## Calculated formation energy and band gap of crystals of space group Cm

This memo covers 12 crystals of space group Cm. Their formation energy and band gap were calculated with GPAW 26.7.0 using PBE, and the results are tabulated below.

| crystal | formation energy (eV/atom) | band gap (eV) |
|---|---|---|
| MgPb4Se2S3 | -0.68 | 0.673 |
| Li3PSeS3 | -0.89 | 2.433 |
| ZnCd2Se2S | -0.67 | 0.780 |
| ZnCd3Te2SeS | -0.53 | 0.499 |
| Ag2P2Te3S3 | -0.01 | 0.642 |
| MgSn3O4 | -1.53 | 1.233 |
| Al8Si2GeC3 | 0.14 | 0.000 |
| Ga4TeSe2S | -0.39 | 0.610 |
| Sc2TaNbO8 | -3.02 | 3.085 |
| Ta4AsP3 | -0.85 | 0.000 |
| CuAgGeS3 | -0.27 | 0.000 |
| Cs4Sb3As2P | -0.42 | 0.440 |

- For formation energy, the extremes are Al8Si2GeC3 at 0.14 eV/atom and Sc2TaNbO8 at -3.02 eV/atom, the former being the highest and the latter the lowest in the table.
- Broadly, band gap and formation energy move in opposite directions: where the band gap is larger, the formation energy is usually lower.
- Compare Ag2P2Te3S3 with Ta4AsP3: band gap 0.642 eV against 0.000 eV, formation energy -0.01 eV/atom against -0.85 eV/atom. Here the larger band gap comes with a higher formation energy, contrary to the tendency.